For 8 films that contain gallium we calculated the band gap and surface energy with PBEsol, using VASP, and collected the results in the table below.

| crystal | crystal structure | film | band gap (eV) | surface energy (J/m²) |
|---|---|---|---|---|
| Ga2In3P5(100) | C2 | 4.5 Å | 0.00 | 1.05 |
| LiGaO2(001) | I4_1/amd | 6.4 Å | 1.27 | 1.16 |
| Al2GaSb3(11-20) | P3m1 | 6.5 Å | 0.00 | 0.63 |
| Al2GaCu2(11-20) | P3m1 | 8.2 Å | 0.00 | 1.03 |
| GaInSb2(11-20) | P3m1 | 11.1 Å | 0.78 | 0.40 |
| Al3Ga2Sb5(100) | Imm2 | 6.5 Å | 0.00 | 0.64 |
| GaSb(110) | zinc blende | 13.0 Å | 0.37 | 0.56 |
| Ga4Pt(110) | Ccce | 5.0 Å | 0.00 | 0.72 |

We see no clear connection between the band gap and the surface energy of these crystals. Of the crystals listed, LiGaO2(001) has the highest surface energy (1.16 J/m²) and GaInSb2(11-20) the lowest (0.40 J/m²). On average, the surface energy is 0.56 J/m² for the 4 crystals that contain antimony, and 0.99 J/m² for the rest.